The surface energy and work function of films that contain aluminium, as calculated

Below, the surface energy and work function are listed for 17 films that contain aluminium. These values were obtained from calculations with PBEsol in CP2K.

```
crystal,crystal structure,film,surface energy (J/m²),work function (eV)
Al3CoRu2(100),Cmmm,6.2 Å,2.534,4.98
Al2CoNi(110),P4/mmm,4.0 Å,2.171,4.94
TaAlRu2(110),Heusler,6.5 Å,2.979,4.84
Al3NiCu(11-20),P3m1,4.1 Å,1.587,4.72
AlB2AsP2(11-20),P3m1,10.0 Å,0.686,4.69
Al3Ni2(0001),P-3m1,4.9 Å,1.821,4.60
AlNiCu2(11-20),R-3m,7.8 Å,1.594,4.46
Al4CuRu(101),P4/mmm,13.4 Å,1.381,4.44
Zn2Al3(001),C2/m,17.9 Å,1.054,4.40
Al2TeC(11-20),R3m,16.3 Å,0.219,4.40
Ti2AlGa(110),Pmmm,6.9 Å,1.830,4.38
Al4CdPt(11-20),R-3m,4.3 Å,1.160,4.27
Ti2NbAl3(10-10),P-3m1,7.8 Å,2.033,4.19
YAl2N3(10-10),P-3m1,8.1 Å,2.863,4.13
Al2Cu(10-10),P-3m1,7.4 Å,1.169,4.12
Sc4AlN5(100),C2/m,9.0 Å,3.631,3.36
Al2Co(001),I4/mmm,12.4 Å,1.820,3.21
```

The work function is largest for Al3CoRu2(100) (4.98 eV) and smallest for Al2Co(001) (3.21 eV). No clear tendency is found when the work function is compared with the surface energy in this set. The mean work function is 4.75 eV among the 3 crystals that contain ruthenium and 4.28 eV among the others.